# A look at gap between filled and empty levels and maximum shift of a host atom in point defects in crystals that contain tungsten

Calculations with r2SCAN+D3(BJ)-ATM, run in the unnamed code, supplied the gap between filled and empty levels and maximum shift of a host atom of the 8 point defects in crystals that contain tungsten collected in the table below.

```
crystal,crystal structure,defect,gap between filled and empty levels (eV),max. shift of a host atom (Å)
W3MoS8,P-6m2,"H interstitial, cell of 49 atoms",0.00,0.087
WMoSe2S2,P3m1,"H interstitial, cell of 37 atoms",0.00,0.054
Sr2MgWO6,I4/m,"W-on-Mg antisite, cell of 40 atoms",0.00,0.077
W2Mo2TeS7,P3m1,"Mo-on-W antisite (next to 6 S), cell of 36 atoms",0.05,0.007
WMo3Se8,P-6m2,"Se vacancy (site 4 of 4), cell of 47 atoms",0.31,0.051
WMo3S8,Pmm2,"S vacancy (site 1 of 4), cell of 23 atoms",0.35,0.039
W2Mo2TeSe7,P3m1,"Se vacancy (site 5 of 7), cell of 35 atoms",0.62,0.081
WSeS,–,"Se vacancy, sheet, cell of 35 atoms",1.35,0.147
```

Among the 4 entries that contain selenium, the mean gap between filled and empty levels is 0.57 eV, while for the others it is 0.10 eV. The gap between filled and empty levels and the maximum shift of a host atom show no clear connection in this table.